### Maximum atomic spin moment and density of states near the Fermi level across crystals of space group P-6m2

Calculations with r2SCAN in VASP gave the maximum atomic spin moment and density of states near the Fermi level listed here. The table holds 8 crystals of space group P-6m2. The structures used here come from an earlier relaxation with PBE+D3(BJ). The mean atomic mass is not a calculated result. It follows from the formula.

```
crystal	max. spin moment of an atom (μB)	DOS within 0.2 eV of the Fermi level (states/eV per atom)	mean atomic mass (u)
TiReSe2S2	0.656	0.51	76.02
VWO4	0.792	0.22	49.80
VCrS4	0.943	0.14	38.53
VWS4	0.964	0.14	60.50
VMoS4	0.974	0.13	45.86
LiVBrN	1.055	0.21	37.95
VSbTe4	1.334	0.39	113.85
TaFeS4	2.080	0.57	60.84
```

The maximum atomic spin moment ranges from 0.656 μB for TiReSe2S2 to 2.080 μB for TaFeS4. Sorting by maximum atomic spin moment gives no clear order in density of states near the Fermi level. The two look unrelated in this set. Consider VCrS4 0.943 μB, VMoS4 0.974 μB, VWS4 0.964 μB. Here the maximum atomic spin moment changes direction along the group.